Below are 17 single layers with their electron affinity and band gap. All values were calculated with PBEsol+D3 using GPAW 26.7.0. The crystal structures were relaxed with r2SCAN+D3(BJ) before these calculations.

\begin{tabular}{lrr}
\hline
crystal & electron affinity (eV) & band gap (eV) \\
\hline
MgCl2 & 2.220 & 6.33 \\
AlHO2 & 0.541 & 4.98 \\
Cd3Br4Cl2 & 3.958 & 3.40 \\
ZnCdH4O4 & 1.323 & 2.66 \\
ZnGeCl6 & 4.849 & 2.60 \\
PbI2 & 3.623 & 2.54 \\
SnO & 2.843 & 2.52 \\
Cd2I3Cl & 3.861 & 2.40 \\
BiBrO & 4.867 & 2.26 \\
InSe & 4.427 & 1.55 \\
GaTe & 3.555 & 1.49 \\
In2Te5 & 3.916 & 1.09 \\
BiSbTeSe2 & 4.590 & 0.83 \\
As2Se3 & 4.454 & 0.62 \\
Sb4Te5Se & 4.428 & 0.52 \\
Sn3TeSe8 & 5.030 & 0.51 \\
GeSn2Se6 & 5.281 & 0.44 \\
\hline
\end{tabular}

In most cases, the crystals with a larger electron affinity show a smaller band gap. ZnGeCl6 and GaTe go against the trend. With 4.849 eV against 3.555 eV, ZnGeCl6 has the larger electron affinity, yet its band gap of 2.60 eV is larger than the 1.49 eV of GaTe. GeSn2Se6 comes out on top for electron affinity with 5.281 eV, while AlHO2 sits at the bottom with 0.541 eV. The mean electron affinity is 2.393 eV across the 4 crystals that contain oxygen, compared with 4.169 eV across the others.